Density and volume per atom of crystals that contain gallium

For 11 crystals that contain gallium I calculated the density and volume per atom with r2SCAN, using the unnamed plane-wave code. The results are in the table below.

| crystal | structure | density (g/cm³) | volume per atom (Å³) |
|---|---|---|---|
| YGa6InN8 | C2/m | 7.15 | 10.651 |
| NbGaGe2 | P6_3mc | 6.65 | 19.219 |
| GaIn3AsP3 | Cm | 4.84 | 24.976 |
| GaB3P2N2 | Cm | 3.60 | 11.075 |
| BeGa2O4 | P2_1/m | 4.49 | 11.226 |
| Ga3BSb3N | Cm | 5.68 | 21.900 |
| AlGa4Sb4N | R3m | 5.35 | 25.060 |
| Sc3GaIn2N6 | R3 | 5.07 | 14.146 |
| Na2Ga3 | I4/mmm | 3.69 | 22.987 |
| Ga2SbP | Pmc2_1 | 5.01 | 24.223 |
| Ga3W2 | P4/m | 12.63 | 15.173 |

Of all entries, AlGa4Sb4N has the largest volume per atom, at 25.060 Å³, and YGa6InN8 has the smallest, at 10.651 Å³. Between volume per atom and density there is no clear pattern in this table.

Density is the mean atomic mass divided by the volume per atom. With mass in u and volume in Å³, multiplying by 1.6605 gives g/cm³. Of the entries, 3 contain antimony. Their mean volume per atom is 23.728 Å³, while the other crystals come to 16.182 Å³.

Keep in mind that some of these crystals exist only on paper. Whether all of them can be made is not something these calculations show.